Calculated maximum atomic spin moment, degree of spin polarisation near the Fermi level and density of states near the Fermi level of crystals that contain cobalt

In this experiment the maximum atomic spin moment, degree of spin polarisation near the Fermi level and density of states near the Fermi level of 8 crystals that contain cobalt were computed with PBE, and FLEUR MaX-R8.1 was used for all runs. The table collects the results. Structural relaxation was not part of these runs. It had been done before, with PBEsol.

| crystal | max. spin moment of an atom (μB) | degree of spin polarisation (%) | DOS within 0.2 eV of the Fermi level (states/eV per atom) |
|---|---|---|---|
| Mn3Co3Sn2 (P4mm) | 2.60 | 29.4 | 1.09 |
| CoPt2Rh (C2/m) | 2.00 | 15.9 | 1.38 |
| Co2Ni2Pt3Ru (P4mm) | 1.87 | 35.9 | 1.20 |
| CoAg3 (Pmm2) | 1.77 | 71.1 | 0.96 |
| Co5Cu3 (Fmm2) | 1.66 | 66.2 | 0.93 |
| Co5Si3Ge2 (P4/mmm) | 0.59 | 25.5 | 0.58 |
| Co5IrW2 (Amm2) | 0.56 | 2.5 | 0.72 |
| MgCo3C (Pm-3m) | 0.37 | 48.3 | 0.64 |

- The largest maximum atomic spin moment in this set belongs to Mn3Co3Sn2 (2.60 μB) and the smallest to MgCo3C (0.37 μB).
- The maximum atomic spin moment and the density of states near the Fermi level move mostly in the same direction: a larger maximum atomic spin moment usually goes with a higher density of states near the Fermi level.
- The tendency does not hold for Mn3Co3Sn2 compared with CoPt2Rh. With 2.60 μB its maximum atomic spin moment is larger than the 2.00 μB of CoPt2Rh, while its density of states near the Fermi level of 1.09 states/eV per atom is lower than 1.38 states/eV per atom.